Calculated values of lattice parameter c, maximum zone-centre phonon frequency without LO shift and lattice parameter b are given below for 11 crystals of space group Cmmm. All were obtained with PBE in ABINIT 10.8.3.

| crystal | c (Å) | max. phonon at Γ, no LO shift (cm⁻¹) | b (Å) |
|---|---|---|---|
| SiCO4 | 2.39 | 996.28 | 6.678 |
| TiSiO4 | 2.80 | 830.59 | 6.352 |
| NbAlO4 | 3.00 | 801.14 | 6.584 |
| Mg3ZnO4 | 3.02 | 551.34 | 8.542 |
| NbGaO4 | 3.04 | 773.82 | 6.798 |
| HfGeO4 | 3.07 | 773.34 | 6.702 |
| GeSnO4 | 3.09 | 741.27 | 6.646 |
| Sc3AlN4 | 3.12 | 682.71 | 8.875 |
| ScTaO4 | 3.13 | 792.27 | 6.925 |
| AlIn3N4 | 3.24 | 580.66 | 9.158 |
| YTaO4 | 3.24 | 782.65 | 7.195 |

Values of the maximum zone-centre phonon frequency without LO shift range from 551.34 cm⁻¹ for Mg3ZnO4 to 996.28 cm⁻¹ for SiCO4. A higher maximum zone-centre phonon frequency without LO shift mostly goes with a smaller lattice parameter b. One departure from this is found for ScTaO4 compared with GeSnO4. The maximum zone-centre phonon frequency without LO shift is higher for ScTaO4 (792.27 cm⁻¹ against 741.27 cm⁻¹), but the lattice parameter b is larger (6.925 Å against 6.646 Å).